## Results for films that contain oxygen: ionisation energy, electron affinity and band gap

The table lists 8 films that contain oxygen with their ionisation energy, electron affinity and band gap. All values were calculated with r2SCAN in VASP. Relaxation of the structures was done earlier, with PBE.

\begin{tabular}{lrrrrr}
\hline
crystal & crystal structure & film & ionisation energy (eV) & electron affinity (eV) & band gap (eV) \\
\hline
HfO2(100) & rutile & 12.1 Å & 8.051 & 3.57 & 4.48 \\
SiO2(001) & P4\_12\_12 & 10.6 Å & 8.492 & 4.35 & 4.14 \\
TiO2(010) & Pbca & 4.6 Å & 8.481 & 4.77 & 3.71 \\
GeO2(001) & rutile & 5.8 Å & 8.543 & 5.81 & 2.73 \\
NaNO2(010) & Imm2 & 11.0 Å & 6.601 & 4.22 & 2.38 \\
Ge2N2O(110) & – & 9 Å, N at the surface & 7.123 & 5.04 & 2.08 \\
Y2Te2O(11-20) & P-6m2 & 8.0 Å & 4.444 & 3.25 & 1.20 \\
Na4IrO4(001) & I4/m & 7.1 Å & 3.987 & 3.22 & 0.77 \\
\hline
\end{tabular}

The ionisation energy ranges from 3.987 eV for Na4IrO4(001) to 8.543 eV for GeO2(001). Crystals with a larger electron affinity mostly have a higher ionisation energy as well. Compare Ge2N2O(110) with SiO2(001). The electron affinity is 5.04 eV for Ge2N2O(110) and 4.35 eV for SiO2(001). The ionisation energy is 7.123 eV for Ge2N2O(110) and 8.492 eV for SiO2(001), so it is lower for the crystal with the larger electron affinity.